## Surface energy, density of states near the Fermi level and mean nearest-neighbour distance for a set of films with (110) faces that contain molybdenum

The following table gives calculated values of surface energy, density of states near the Fermi level and mean nearest-neighbour distance for 8 films with (110) faces that contain molybdenum. All values were obtained with r2SCAN in the unnamed code.

```
crystal	crystal structure	film	surface energy (J/m²)	DOS within 0.2 eV of the Fermi level (states/eV per atom)	mean nearest-neighbour distance (Å)
Ta5CoMo4(110)	P4/mmm	9.0 Å	2.8	0.8	2.658
Ta3WMo2(110)	P4/mmm	9.0 Å	2.9	0.8	2.729
MoSiGe(110)	I4mm	4.6 Å	2.0	0.6	2.507
TiNb2Mo3(110)	P4/mmm	4.5 Å	2.6	1.4	2.604
MoAs2(110)	C2/m	9.1 Å	1.1	0.6	2.531
WMoN(110)	Imma	7.5 Å	2.9	0.5	2.025
Mo(110)	bcc	6.6 Å	3.1	0.9	2.661
WMoN2(110)	Pmm2	7.0 Å	1.8	0.5	2.078
```

In general, the density of states near the Fermi level increases with the mean nearest-neighbour distance, although the correspondence is not strict. Ta3WMo2(110) departs from this tendency. Its mean nearest-neighbour distance is larger than that of TiNb2Mo3(110) (2.729 Å against 2.604 Å), yet its density of states near the Fermi level is lower (0.8 states/eV per atom against 1.4 states/eV per atom). Separating out the 3 crystals that contain tungsten gives a mean density of states near the Fermi level of 0.6 states/eV per atom for this group and 0.9 states/eV per atom for the others.